The table below lists the work function, mean nearest-neighbour distance and surface energy of 8 films that contain titanium. All values were calculated with PBEsol in Quantum ESPRESSO.

```
crystal        crystal structure    film  work function (eV)  mean nearest-neighbour distance (Å)  surface energy (J/m²)
TiNbO4(100)                 Imm2   5.9 Å                 3.8                                1.847                   0.43
Ti2O(10-10)            CdI2 type  12.8 Å                 3.7                                2.064                   2.88
Ti2NbCN2(010)               Imm2   6.4 Å                 3.2                                2.068                   1.61
TiN(001)               rock salt  18.9 Å                 3.0                                2.068                   1.51
TiNiGe(001)                 Pnma  14.1 Å                 3.9                                2.424                   2.64
TiNiGe2(100)              Pmn2_1   7.8 Å                 4.4                                2.450                   1.30
TiNbSi4(110)                F222   8.3 Å                 4.2                                2.492                   2.65
TiTaRu2(110)              P4/mmm   8.7 Å                 4.7                                2.606                   2.56
```

The mean nearest-neighbour distance ranges from 1.847 Å for TiNbO4(100) to 2.606 Å for TiTaRu2(110). In most cases, a larger work function goes together with a larger mean nearest-neighbour distance. The trend does not hold for TiNbO4(100) and TiN(001). Although TiNbO4(100) has the larger work function of the two (3.8 eV against 3.0 eV), its mean nearest-neighbour distance is smaller than that of TiN(001) (1.847 Å against 2.068 Å).